# Calculated density of states near the Fermi level and net spin moment per atom for films with (11-20) faces

We calculated the density of states near the Fermi level and net spin moment per atom of 11 films with (11-20) faces with PBEsol, using SIESTA. The results are collected in the table. Before these calculations, all structures had already been relaxed with PBE.

| crystal | crystal structure | film | DOS within 0.2 eV of the Fermi level (states/eV per atom) | net moment per atom (μB) |
|---|---|---|---|---|
| Mn2TeS(11-20) | R3m | 6.3 Å | 0.5 | 2.331 |
| Fe3Co2Ni(11-20) | P-3m1 | 8.0 Å | 0.9 | 2.142 |
| FePd(11-20) | R-3m | 5.4 Å | 0.9 | 1.688 |
| MnCoGe(11-20) | P6_3/mmc | 6.1 Å | 0.9 | 1.272 |
| TiMnSbAs(11-20) | P3m1 | 3.7 Å | 0.5 | 1.092 |
| FeSb(11-20) | NiAs type | 4.0 Å | 1.4 | 0.987 |
| CoNiRu(11-20) | P3m1 | 3.9 Å | 1.7 | 0.894 |
| CoCu(11-20) | WC type | 6.2 Å | 1.2 | 0.860 |
| NiPd(11-20) | R-3m | 6.7 Å | 1.7 | 0.539 |
| AlCoAg(11-20) | P3m1 | 7.0 Å | 0.8 | 0.484 |
| TiNbN2(11-20) | P-6m2 | 8.8 Å | 0.6 | 0.048 |

We found no clear connection between the net spin moment per atom and the density of states near the Fermi level of these crystals. The net spin moment per atom was largest for Mn2TeS(11-20) (2.331 μB) and smallest for TiNbN2(11-20) (0.048 μB).